I calculated the density and volume per atom of 9 crystals that contain palladium with CHGNet 0.3.0 in the chgnet package, and the table below lists the results. Unlike the other columns, the mean atomic mass is not computed but read off the formula.

| crystal | mean atomic mass (u) | density (g/cm³) | volume per atom (Å³) |
|---|---|---|---|
| NiPd (WC type) | 82.56 | 10.2 | 13.375 |
| MnPdO2 (P4/mmm) | 48.34 | 7.1 | 11.305 |
| Co3CuPd4O8 (R-3m) | 49.63 | 7.5 | 10.941 |
| Pd3Sn (Cu3Au type) | 109.49 | 11.0 | 16.512 |
| Pd4S (P-42_1c) | 91.55 | 9.9 | 15.370 |
| Co2PdSi6 (P-3m1) | 43.64 | 5.3 | 13.792 |
| MnFe2Pd4Pt5 (Pmm2) | 130.64 | 14.6 | 14.894 |
| NiPdPtRu3 (Pmm2) | 110.57 | 13.1 | 14.034 |
| AuPd (P4/mmm) | 151.69 | 15.0 | 16.747 |

- Of all rows, AuPd shows the highest density, at 15.0 g/cm³. The lowest density belongs to Co2PdSi6, at 5.3 g/cm³.
- The mean atomic mass and the density tend to rise together in this table, although a few rows break the pattern.
- Pd4S and NiPd do not fit the trend: mean atomic mass 91.55 u against 82.56 u, yet density 9.9 g/cm³ against 10.2 g/cm³, so the density of Pd4S is lower.
- The lower density of Pd4S comes from the space its atoms take. The volume per atom is 15.370 Å³ for Pd4S and 13.375 Å³ for NiPd, which more than offsets the heavier atoms of Pd4S.